Using GPAW with PBEsol, I calculated the distance to the site's neighbours, density of states near the Fermi level and change in volume per atom of 9 point defects in crystals that contain tin, as listed below.

| crystal | crystal structure | defect | mean distance to neighbours (Å) | DOS within 0.4 eV of the Fermi level (states/eV per atom) | change in volume (%) |
|---|---|---|---|---|---|
| In2AuSn2 | Aea2 | 25% Zn | 2.83 | 0.435 | -0.15 |
| NiCu3Ag2Sn2 | Amm2 | 25% Bi | 2.89 | 0.376 | 2.66 |
| InAg2Sn | P4/mmm | 25% Al | 2.97 | 0.347 | -2.63 |
| Cu3Sn | Pmmn | 25% Bi | 2.82 | 0.253 | 3.01 |
| SiSn | P3m1 | 16.7% Mg | 2.84 | 0.231 | 2.80 |
| Si2Ge3Sn2C | Pmm2 | 25% Ga | 2.14 | 0.179 | -3.17 |
| GeSn | P3m1 | In-doped, cell of 24 atoms | 2.75 | 0.146 | -0.67 |
| Si7Sn9 | Cmm2 | 7.14% B | 2.31 | 0.124 | -2.58 |
| Si3Sn | C2/m | 25% Ga | 2.49 | 0.119 | -2.98 |

Crystals with a larger distance to the site's neighbours mostly had a higher density of states near the Fermi level as well. This did not hold for InAg2Sn with 25% Al compared with In2AuSn2 with 25% Zn. With a larger distance to the site's neighbours of 2.97 Å against 2.83 Å, InAg2Sn with 25% Al still had a lower density of states near the Fermi level, 0.347 states/eV per atom against 0.435 states/eV per atom. Si3Sn with 25% Ga and Si2Ge3Sn2C with 25% Ga broke the trend as well: Si3Sn with 25% Ga had the larger distance to the site's neighbours (2.49 Å against 2.14 Å), yet its density of states near the Fermi level was lower than that of Si2Ge3Sn2C with 25% Ga (0.119 states/eV per atom against 0.179 states/eV per atom). With almost equal distance to the site's neighbours, 2.83 Å for In2AuSn2 with 25% Zn and 2.84 Å for SiSn with 16.7% Mg, the two still differed clearly in density of states near the Fermi level, 0.435 states/eV per atom against 0.231 states/eV per atom.